**Calculated electron affinity and minimum direct gap for films with (010) faces**

This table covers 7 films with (010) faces. Their electron affinity and minimum direct gap were calculated in the unnamed code at the PBEsol level.

| crystal | crystal structure | film | electron affinity (eV) | minimum direct gap (eV) |
|---|---|---|---|---|
| MgZn3O4(010) | Cm | 4.9 Å | 3.92 | 1.9 |
| Mg4ZnO5(010) | Immm | 8.4 Å | 2.18 | 2.8 |
| Al3InAs4(010) | Cm | 6.1 Å | 4.47 | 0.9 |
| Li3AlGa2Se3S3(010) | Cm | 5.5 Å | 3.49 | 1.5 |
| ZnBe2CdTe3Se(010) | Cm | 8.2 Å | 3.42 | 2.2 |
| Ga10Hg5Te4Se6(010) | – | 9 Å, Te at the surface | 4.22 | 0.5 |
| In4Te3O3(010) | Cm | 6.3 Å | 4.87 | 0.6 |

The largest minimum direct gap in the table belongs to Mg4ZnO5(010) (2.8 eV), the smallest to Ga10Hg5Te4Se6(010) (0.5 eV). Across the table, electron affinity and minimum direct gap mostly move in opposite directions, a larger electron affinity usually meaning a smaller minimum direct gap. Compare MgZn3O4(010) and Li3AlGa2Se3S3(010): MgZn3O4(010) has the larger electron affinity, 3.92 eV against 3.49 eV, yet its minimum direct gap of 1.9 eV is larger than the 1.5 eV found for Li3AlGa2Se3S3(010).